### Crystals with the rock-salt structure that contain oxygen: elastic constant C44, transverse speed of sound and elastic constant C11

VASP 6.6.1 calculations at the PBEsol level were carried out for 9 crystals with the rock-salt structure that contain oxygen, and the resulting elastic constant C44, transverse speed of sound and elastic constant C11 are tabulated below.

```
crystal  C44 (GPa)  transverse speed of sound (km/s)  C11 (GPa)
SnO           14.4                             1.854      164.7
PbO           29.2                             1.919      181.6
BaO           34.2                             2.474      136.6
EuO           59.1                             2.815      244.8
ZnO           83.1                             3.163      257.5
CeO           59.8                             3.167      369.7
SrO           54.7                             3.433      185.5
YO            65.2                             3.734      349.9
CaO           76.7                             4.842      230.0
```

The transverse speed of sound ranges from 1.854 km/s for SnO to 4.842 km/s for CaO. Crystals with a higher elastic constant C44 tend to have a higher transverse speed of sound as well. Against this trend, the transverse speed of sound of ZnO (3.163 km/s) is lower than that of SrO (3.433 km/s), even though the elastic constant C44 of ZnO (83.1 GPa) is higher than that of SrO (54.7 GPa). In the series CaO 4.842 km/s, SrO 3.433 km/s, BaO 2.474 km/s, a single element is replaced by the next one down its group, and the transverse speed of sound falls at each step.